Formation energy, mean nearest-neighbour distance and density of states near the Fermi level of crystals that contain nitrogen

Calculated values of formation energy, mean nearest-neighbour distance and density of states near the Fermi level for 20 crystals that contain nitrogen are collected in the table. The calculations used LAK in VASP.

| crystal | structure | formation energy (eV/atom) | mean nearest-neighbour distance (Å) | DOS within 0.2 eV of the Fermi level (states/eV per atom) |
|---|---|---|---|---|
| Y6Al2N | Fm-3m | -0.6071 | 2.61 | 0.88 |
| RuMoN2 | P6_3/mmc | -0.0088 | 2.17 | 0.86 |
| Ti2N | P-31m | -1.3069 | 2.11 | 0.74 |
| TiVWN3 | Imm2 | -0.8967 | 2.08 | 0.57 |
| TiTaVN3 | Imm2 | -1.3000 | 2.12 | 0.54 |
| HfV4N5 | I4/m | -1.2677 | 2.01 | 0.50 |
| Ta2Nb3N5 | R-3m | -0.9701 | 2.21 | 0.45 |
| Zr5C2N3 | P-6m2 | -0.9751 | 2.35 | 0.45 |
| TaNbCN | P4/mmm | -0.7261 | 2.24 | 0.39 |
| Ta3WN2 | Imm2 | -0.6985 | 2.18 | 0.36 |
| Zr2RuN3 | P-3m1 | -1.1635 | 2.24 | 0.36 |
| Zr2Nb2CN3 | R-3m | -1.2458 | 2.26 | 0.35 |
| ZrN | rock salt | -1.8308 | 2.31 | 0.33 |
| TaWCN | R3m | -0.3361 | 2.15 | 0.30 |
| ZrTiN2 | P-6m2 | -1.6906 | 2.21 | 0.30 |
| Sr2N | R-3m | -0.6449 | 2.62 | 0.29 |
| ZrMoN2 | P-6m2 | -0.9155 | 2.21 | 0.28 |
| AlWCN | P3m1 | -0.3012 | 1.97 | 0.23 |
| Al2AsN | P-4m2 | -0.6417 | 2.10 | 0.09 |
| AlBSbN | P3m1 | -0.1665 | 1.87 | 0.07 |

No clear link between the mean nearest-neighbour distance and the formation energy can be seen here.